The table below lists the densities of states near the Fermi level of 16 crystals that contain tantalum, calculated with rSCAN in VASP 6.6.1. All structures were first relaxed with PBEsol and then used unchanged in the calculations. Note on the mean atomic mass: it follows from the composition and is not an output of the calculations.

\begin{tabular}{lrrr}
\hline
crystal & structure & mean atomic mass (u) & DOS within 0.2 eV of the Fermi level (states/eV per atom) \\
\hline
TaNbSi4 & F222 & 64.37 & 0.278 \\
TaPt2Te2Se4 & C2/m & 126.91 & 0.660 \\
Ta2NbC3 & I4/mmm & 81.81 & 0.267 \\
ZrTaSi2 & Pmmn & 82.09 & 0.381 \\
TaNb4N5 & P-6m2 & 62.26 & 0.071 \\
TaNbRu2 & P4/mmm & 119.00 & 0.814 \\
TaW3N4 & Pmm2 & 98.56 & 0.423 \\
HfTaSi4 & F222 & 78.63 & 0.206 \\
TaW2Mo & P2/m & 161.15 & 0.353 \\
HfTa2C3 & I4/mmm & 96.07 & 0.271 \\
TaNb3 & Fm-3m & 114.92 & 1.388 \\
TaNbN2 & P3m1 & 75.47 & 0.231 \\
TaNb3N4 & P-6m2 & 64.46 & 0.173 \\
TaNbN2 & C2/m & 75.47 & 0.164 \\
TaNiSiGe & Pm & 85.09 & 0.392 \\
Ca3TaAs2C & P-6m2 & 66.15 & 0.525 \\
\hline
\end{tabular}

- The density of states near the Fermi level ranges from 0.071 states/eV per atom for TaNb4N5 to 1.388 states/eV per atom for TaNb3.
- The mean atomic mass and the density of states near the Fermi level broadly move together: crystals with a higher mean atomic mass mostly show a higher density of states near the Fermi level.
- HfTa2C3 and Ca3TaAs2C go against this tendency. HfTa2C3 has the higher mean atomic mass (96.07 u against 66.15 u), yet its density of states near the Fermi level is lower (0.271 states/eV per atom against 0.525 states/eV per atom).
- Another such case is HfTaSi4. Its mean atomic mass is higher than that of TaNbSi4 (78.63 u and 64.37 u respectively), yet its density of states near the Fermi level is lower (0.206 states/eV per atom as opposed to 0.278 states/eV per atom).
- The mean density of states near the Fermi level is 0.212 states/eV per atom among the 5 crystals that contain nitrogen and 0.503 states/eV per atom among the rest.